Computed heat capacity at 300 K, Grüneisen parameter and transverse speed of sound in crystals of three elements

Calculations with PET-OMAD-S, performed in UPET 0.3.1, provide the heat capacity at 300 K, Grüneisen parameter and transverse speed of sound of the 10 crystals of three elements gathered in the following table.

| crystal | structure | isobaric heat capacity at 300 K (J/(K·mol of atoms)) | Grüneisen parameter at 300 K | transverse speed of sound (km/s) |
|---|---|---|---|---|
| Ga4As3P | P-43m | 23 | 0.71 | 2.773 |
| ScTi2B6 | R-3m | 15 | 1.19 | 7.211 |
| KNaTe | P4/nmm | 25 | 1.32 | 1.720 |
| Cd4SeS3 | Cm | 23 | 0.35 | 1.780 |
| Sc3TlC | Pm-3m | 22 | 1.18 | 3.562 |
| CaAuBi | half-Heusler | 25 | 1.85 | 1.749 |
| NaLi3S2 | Pn-3m | 23 | 1.23 | 2.998 |
| MgZnS2 | P-4m2 | 22 | 0.55 | 2.740 |
| AlIn3As4 | P-4m2 | 24 | 0.73 | 2.232 |
| Ti3Ru2Os | P-3m1 | 23 | 1.79 | 3.219 |

Of all entries, ScTi2B6 shows the highest transverse speed of sound and KNaTe the lowest. On the whole, the transverse speed of sound is lower where the heat capacity at 300 K is higher, although the trend is not strict. Among the departures from this tendency is Ti3Ru2Os. Its heat capacity at 300 K of 23 J/(K·mol of atoms) exceeds the 22 J/(K·mol of atoms) of MgZnS2, whereas its transverse speed of sound (3.219 km/s) is higher than the 2.740 km/s found for MgZnS2.